Below you will find 10 crystals that contain calcium, each with its volume per atom and effective hole mass as calculated in VASP 6.6.1 with HSE06.

<table>
<tr><th>crystal</th><th>structure</th><th>volume per atom (Å³)</th><th>hole mass (mₑ)</th></tr>
<tr><td>Ca6SiGeO2</td><td>Fm-3m</td><td>20.980</td><td>0.10</td></tr>
<tr><td>Sr2CaTe3</td><td>P-3m1</td><td>35.810</td><td>0.35</td></tr>
<tr><td>CaMg2Se3</td><td>P-3m1</td><td>22.185</td><td>0.40</td></tr>
<tr><td>Ca5TeSe4</td><td>I4/m</td><td>27.523</td><td>0.40</td></tr>
<tr><td>Ca2Mg4Se3S3</td><td>P2/m</td><td>20.743</td><td>0.45</td></tr>
<tr><td>CaMg2S3</td><td>P-3m1</td><td>19.256</td><td>0.51</td></tr>
<tr><td>Ca2SnO4</td><td>I4/mmm</td><td>13.725</td><td>1.26</td></tr>
<tr><td>Ca2ZrO4</td><td>I4/mmm</td><td>14.368</td><td>1.33</td></tr>
<tr><td>CaF2</td><td>fluorite</td><td>13.691</td><td>1.98</td></tr>
<tr><td>BaCaScNbO6</td><td>R3</td><td>13.246</td><td>3.02</td></tr>
</table>

As a rough guide, the crystals whose volume per atom is larger are mostly the ones whose effective hole mass is smaller. Compare Ca5TeSe4 with Ca6SiGeO2: the volume per atom is 27.523 Å³ for Ca5TeSe4 and 20.980 Å³ for Ca6SiGeO2, so Ca5TeSe4 has the larger volume per atom. Even so, its effective hole mass of 0.40 mₑ is larger than the 0.10 mₑ of Ca6SiGeO2. Sr2CaTe3 has the largest volume per atom in the table, at 35.810 Å³. The smallest volume per atom belongs to BaCaScNbO6, at 13.246 Å³.